### Crystals of three elements, calculated shear modulus and elastic constant C13

The table below gives the shear modulus and elastic constant C13 of 13 crystals of three elements, which I calculated with MACE-MPA-0 in MACE.

\begin{tabular}{lrrr}
\hline
crystal & structure & shear modulus (GPa) & C13 (GPa) \\
\hline
LuTaN2 & P6\_3/mmc & 199 & 165 \\
TiAlN2 & P4/mmm & 143 & 155 \\
Hf3AlC2 & P6\_3/mmc & 117 & 96 \\
TaCo6Ge6 & P6/mmm & 81 & 116 \\
Ti2Si3C5 & R3m & 80 & 103 \\
FeCo2Ni & P4/mmm & 79 & 144 \\
Y2Al5In & I4/mmm & 50 & 40 \\
Zn2In2O5 & P6\_3/mmc & 44 & 82 \\
MgZn4S5 & I-4 & 27 & 58 \\
SrMgTe2 & R-3m & 20 & 25 \\
Sn3SeS2 & P-3m1 & 20 & 46 \\
Bi2TeO6 & R-3 & 14 & -4 \\
Hg5Se2S3 & R3m & 13 & 30 \\
\hline
\end{tabular}

The elastic constant C13 ranges from -4 GPa for Bi2TeO6 to 165 GPa for LuTaN2. I see a general tendency for shear modulus and elastic constant C13 to increase together. Hf3AlC2 goes against this. Its shear modulus is higher than that of FeCo2Ni (117 GPa against 79 GPa), yet its elastic constant C13 is lower (96 GPa against 144 GPa). Mean elastic constant C13: 45 GPa for the 3 crystals that contain sulfur, 92 GPa for the rest.